Point defects in crystals that contain molybdenum compared by outward shift of the neighbours and maximum shift of a host atom

For 12 point defects in crystals that contain molybdenum, the following table gives the outward shift of the neighbours and maximum shift of a host atom as calculated with MACE-MPA-0 in MACE 0.3.16.

```
crystal,crystal structure,defect,mean outward shift of neighbours (Å),max. shift of a host atom (Å)
NbMoB4,P6/mmm,"Mo-on-Nb antisite, cell of 24 atoms",-0.01,0.01
NbWMo,P3m1,"W-on-Nb antisite, cell of 27 atoms",-0.02,0.02
TaW6Mo,P2/m,"Mo-on-Ta antisite, cell of 32 atoms",-0.02,0.03
Ti2NiMo,Heusler,"Ni vacancy, cell of 31 atoms",-0.04,0.04
ZrHfMo4,F-43m,"Mo vacancy, cell of 23 atoms",-0.04,0.04
W5MoN6,Pmm2,"N vacancy (site 3 of 4), cell of 23 atoms",-0.05,0.06
WMoN2,P3m1,"W vacancy (site 2 of 2), cell of 31 atoms",-0.01,0.09
WMoN,I-4m2,"Mo vacancy, cell of 29 atoms",-0.05,0.10
TaMoN2,P-3m1,"Ta vacancy, cell of 35 atoms",-0.02,0.11
Li2CuWMoO8,P1,"Li vacancy (site 1 of 2), cell of 25 atoms",0.10,0.14
WMoSi2C4,P3m1,"C vacancy (next to 3 Mo and 1 Si), cell of 31 atoms",-0.18,0.25
Cd2MoSiO7,Cm,"O vacancy (site 5 of 5), cell of 32 atoms",0.10,0.28
```

No crystal here goes above the maximum shift of a host atom of the O vacancy in Cd2MoSiO7, which is 0.28 Å, or below that of the Mo-on-Nb antisite in NbMoB4, which is 0.01 Å. Knowing the outward shift of the neighbours of a crystal here tells you little about its maximum shift of a host atom.